# Films with (001) faces: density of states near the Fermi level and work function

The table lists the density of states near the Fermi level and work function of 12 films with (001) faces, calculated with WC in SIESTA 5.4.2. Geometries were taken from a preceding PBEsol relaxation.

| crystal | crystal structure | film | DOS within 0.2 eV of the Fermi level (states/eV per atom) | work function (eV) |
|---|---|---|---|---|
| AlAu(001) | Pnma | 12.5 Å | 0.328 | 4.199 |
| Ti3CN2(001) | Immm | 9.0 Å | 0.470 | 2.737 |
| LuBi(001) | rock salt | 12.3 Å | 0.157 | 3.966 |
| Ta3Si5Ge(001) | C2 | 19.8 Å | 0.536 | 4.187 |
| HfTa2Si6(001) | C222 | 13.3 Å | 0.436 | 4.071 |
| SrPtSi(001) | P2_13 | 9.7 Å | 0.510 | 2.979 |
| ZrNi4As2(001) | P4_2/mnm | 5.6 Å | 0.881 | 4.350 |
| CoNi4(001) | C2/m | 15.7 Å | 1.426 | 4.428 |
| TaW2(001) | Fmmm | 13.5 Å | 0.591 | 4.586 |
| ZrN(001) | rock salt | 15.9 Å | 0.316 | 2.167 |
| TiN(001) | rock salt | 10.5 Å | 0.411 | 2.756 |
| TiAlW(001) | Fmm2 | 20.9 Å | 0.997 | 4.295 |

In most cases the work function is larger where the density of states near the Fermi level is higher. Compared with AlAu(001), SrPtSi(001) has a higher density of states near the Fermi level (0.510 states/eV per atom against 0.328 states/eV per atom), while its work function is smaller (2.979 eV against 4.199 eV). The density of states near the Fermi level of CoNi4(001), 1.426 states/eV per atom, is the maximum of the set. The minimum, 0.157 states/eV per atom, belongs to LuBi(001).